## Computed transverse speed of sound, minimum optical phonon frequency, elastic constant C33 and elastic constant C12 for a set of crystals of two elements

This table contains calculated transverse speed of sound, minimum optical phonon frequency, elastic constant C33 and elastic constant C12 for 13 crystals of two elements. Method: MACE-MPA-0. Code: MACE.

| crystal | structure | transverse speed of sound (km/s) | min. optical phonon at Γ (cm⁻¹) | C33 (GPa) | C12 (GPa) |
|---|---|---|---|---|---|
| MoSi2 | I4/mmm | 5.30 | 254.9 | 499.5 | 166.2 |
| NbMo2 | CdI2 type | 3.12 | 187.1 | 362.8 | 209.1 |
| Co3Ni | I4/mmm | 3.59 | 177.4 | 326.9 | 166.9 |
| VCo3 | I4/mmm | 3.52 | 158.2 | 311.2 | 177.1 |
| Si3Sn | P-4m2 | 3.01 | 109.8 | 107.0 | 41.7 |
| TaN | NiAs type | 3.34 | 107.3 | 472.5 | 291.3 |
| SiSn | R-3m | 1.99 | 67.7 | 125.8 | 36.9 |
| NiCu4 | R-3m | 2.50 | 67.3 | 259.7 | 105.0 |
| Ta2Ni3 | P4/nmm | 2.43 | 57.8 | 325.8 | 159.4 |
| MoPb2 | P6_422 | 1.57 | 41.1 | 167.0 | 36.8 |
| Ge11C | P3m1 | 2.65 | 37.4 | 128.9 | 45.0 |
| Ge9Pb | R3m | 2.30 | 32.4 | 115.9 | 41.4 |
| Ba2Sr7 | P-3m1 | 1.20 | 31.4 | 26.6 | 7.1 |

Crystals with a higher transverse speed of sound tend to have a higher minimum optical phonon frequency. A deviation: Ge11C has transverse speed of sound 2.65 km/s and minimum optical phonon frequency 37.4 cm⁻¹, while SiSn has transverse speed of sound 1.99 km/s and minimum optical phonon frequency 67.7 cm⁻¹. Although the transverse speed of sound of Ge11C is higher, its minimum optical phonon frequency is lower.

Another exception concerns VCo3 and NbMo2. Although VCo3 has a higher transverse speed of sound than NbMo2 (3.52 km/s against 3.12 km/s), its minimum optical phonon frequency is lower: 158.2 cm⁻¹ against 187.1 cm⁻¹. For the 3 members that contain molybdenum, the mean minimum optical phonon frequency is 161.0 cm⁻¹. For all other members it is 84.7 cm⁻¹.